Calculated formation energy and mean nearest-neighbour distance for crystals of space group Cmcm that contain platinum

The table lists formation energy and mean nearest-neighbour distance for 11 crystals of space group Cmcm that contain platinum, calculated with PBEsol in the unnamed code.

| crystal | formation energy (eV/atom) | mean nearest-neighbour distance (Å) |
|---|---|---|
| CaPtO3 | −1.680 | 2.0729 |
| ThPt | −1.155 | 2.9752 |
| SrPtS2O | −1.069 | 2.3740 |
| ThAlPt2 | −1.013 | 2.6970 |
| ScZnPt | −0.933 | 2.6620 |
| ThAl2Pt | −0.812 | 2.7753 |
| Pt2W | −0.368 | 2.7241 |
| FeNi6Pt | −0.060 | 2.4693 |
| FePd6Pt | −0.055 | 2.6968 |
| Pd2Pt | −0.023 | 2.7352 |
| FeCo6Pt | 0.006 | 2.4670 |

FeCo6Pt has the highest formation energy in the table, 0.006 eV/atom, and CaPtO3 the lowest, −1.680 eV/atom. The formation energy and the mean nearest-neighbour distance do not follow each other in any clear way here. For the remaining entries the mean formation energy is −0.882 eV/atom, against −0.036 eV/atom for the 3 that contain iron.